For 6 crystals that contain vanadium I calculated the band gap and maximum atomic spin moment with r2SCAN, using GPAW. The results are in the table below. All structures come from an earlier relaxation with PBE+D3(BJ).

```
crystal  structure  band gap (eV)  max. spin moment of an atom (μB)
VBr2     CdI2 type            2.1                              2.57
VI2      CdI2 type            1.9                              2.57
VCl2     CdI2 type            2.2                              2.56
VTe2     CdI2 type            0.0                              1.46
HfVSe4        P2/m            0.0                              1.41
VWMo2S8       P3m1            0.0                              0.91
```

Crystals with a larger maximum atomic spin moment mostly have a larger band gap as well, though not in every case. One case against the trend: for VI2 the maximum atomic spin moment is 2.57 μB and the band gap is 1.9 eV, for VCl2 the maximum atomic spin moment is 2.56 μB and the band gap is 2.2 eV. The larger maximum atomic spin moment here comes with the smaller band gap. In the series VCl2 2.2 eV, VBr2 2.1 eV, VI2 1.9 eV, only one element changes, moving down its group, and the band gap goes down every time.